For 9 crystals that contain nitrogen, the table gives the minimum direct gaps as calculated with revPBE+D3(BJ). The calculations were run in CP2K 2026.2. I should mention that the geometries were relaxed with PBE before these calculations were done. The mean atomic mass is given by the formula alone, so it is not a calculated result.

```
crystal     structure  mean atomic mass (u)  minimum direct gap (eV)
AlGaIn3N5          Cm                 51.12                      0.4
AlGaIn2N4          Cm                 47.80                      0.8
Ga3InN4            Cm                 47.50                      0.9
Si2GeSn3N8         Pm                 42.64                      1.1
InAlN2           P3m1                 42.45                      1.0
AlGa5N6            Cm                 38.30                      2.1
Al2GaN3        P6_3mc                 27.62                      3.1
Si3N4            P31c                 20.04                      4.8
Si3N4          P6_3/m                 20.04                      4.5
```

The minimum direct gap and the mean atomic mass mostly move in opposite directions here: when the minimum direct gap is larger, the mean atomic mass tends to be lower. Compare Si2GeSn3N8 and InAlN2: the minimum direct gap is larger for Si2GeSn3N8 (1.1 eV, against 1.0 eV), but the mean atomic mass is higher (42.64 u, against 42.45 u). On average, the minimum direct gap is 0.8 eV for the 4 crystals that contain indium and 3.1 eV for the remaining ones. The minimum direct gap ranges from 0.4 eV for AlGaIn3N5 to 4.8 eV for Si3N4 (P31c).